The values of maximum shift of a host atom and defect formation energy shown here for 12 point defects in crystals that contain tantalum come from PET-OMat-S+D3(BJ) calculations carried out in UPET.

| crystal | crystal structure | defect | max. shift of a host atom (Å) | defect formation energy (eV) |
|---|---|---|---|---|
| MgHfTa2O8 | P2 | Ta vacancy (site 1 of 2), cell of 23 atoms | 0.33 | 17.95 |
| K2TaNbO6 | Fm-3m | Ta vacancy, cell of 39 atoms | 0.11 | 17.57 |
| LuTaO4 | P2/c | Lu vacancy, cell of 23 atoms | 0.81 | 14.22 |
| Ta2O5 | C2/c | Ta vacancy, cell of 27 atoms | 1.71 | 13.34 |
| TaAs | I4_1md | Ta-on-As antisite, cell of 36 atoms | 0.22 | 5.42 |
| TaNbP2 | Imm2 | P vacancy (next to 4 Nb and 2 Ta), −2% biaxial strain in the (001) plane, cell of 35 atoms | 0.04 | 4.45 |
| TaNbAl2N4O2 | P1 | N vacancy (site 4 of 4), cell of 29 atoms | 0.25 | 3.72 |
| ScTaS6 | Pm | S vacancy (site 6 of 6), cell of 31 atoms | 0.11 | 2.97 |
| NaTaO3 | P4/mbm | H interstitial, cell of 31 atoms | 0.53 | 2.86 |
| Li2TaNbO6 | R3 | Nb-on-Ta antisite, cell of 40 atoms | 0.03 | 1.10 |
| NaLiTa2O6 | R3 | He interstitial, cell of 41 atoms | 0.16 | 0.94 |
| Li16TaNbP8O | R3 | Cu interstitial, cell of 28 atoms | 2.17 | 0.09 |

Of all the entries, the Cu interstitial in Li16TaNbP8O comes out with the largest maximum shift of a host atom (2.17 Å) and the Nb-on-Ta antisite in Li2TaNbO6 with the smallest maximum shift of a host atom (0.03 Å). Set against each other, the maximum shift of a host atom and the defect formation energy of these crystals show no clear connection.